Sommerfeld coefficient and quasiparticle mass enhancement for a set of crystals that contain vanadium

Calculated Sommerfeld coefficient and quasiparticle mass enhancement are given for 10 crystals that contain vanadium, using PBEsol+DMFT as implemented in w2dynamics 1.1.5 on the bands of Quantum ESPRESSO 7.5. Prior to these calculations, the geometries were relaxed using r2SCAN+rVV10. DMFT describes the paramagnet at 600 K.

| crystal | Sommerfeld coefficient γ (mJ/(K²·mol of atoms)) | mass enhancement |
|---|---|---|
| VTe2 (CdI2 type) | 6.3 | 2.104 |
| VS2 (R-3m) | 2.7 | 1.382 |
| VTe2 (P6_3mc) | 5.7 | 2.016 |
| VSnSe4 (C2/m) | 3.2 | 1.734 |
| VTe2 (P6_3/mmc) | 7.1 | 1.833 |
| VSe2 (P6_3/mmc) | 5.1 | 1.637 |
| ZrVSe4 (P2/m) | 4.6 | 1.939 |
| VMnSn2Se8 (P-1) | 5.5 | 2.031 |
| VS2 (P6_3/mmc) | 4.0 | 1.501 |
| V2TeSe2S (P3m1) | 5.7 | 1.795 |

Quasiparticle mass enhancements range from 1.382 for VS2 (R-3m) to 2.104 for VTe2 (CdI2 type). Where the quasiparticle mass enhancement is larger, the Sommerfeld coefficient is usually larger too. Compared with VTe2 (P6_3/mmc), VMnSn2Se8 has a larger quasiparticle mass enhancement (2.031 versus 1.833) and yet a smaller Sommerfeld coefficient (5.5 mJ/(K²·mol of atoms) versus 7.1 mJ/(K²·mol of atoms)). Likewise, ZrVSe4 shows a larger quasiparticle mass enhancement than V2TeSe2S (1.939 versus 1.795), while its Sommerfeld coefficient (4.6 mJ/(K²·mol of atoms)) is smaller than that of V2TeSe2S (5.7 mJ/(K²·mol of atoms)). Replacing one element by its heavier group neighbour raises quasiparticle mass enhancement each time: VS2 (P6_3/mmc) 1.501, VSe2 1.637, VTe2 (P6_3/mmc) 1.833.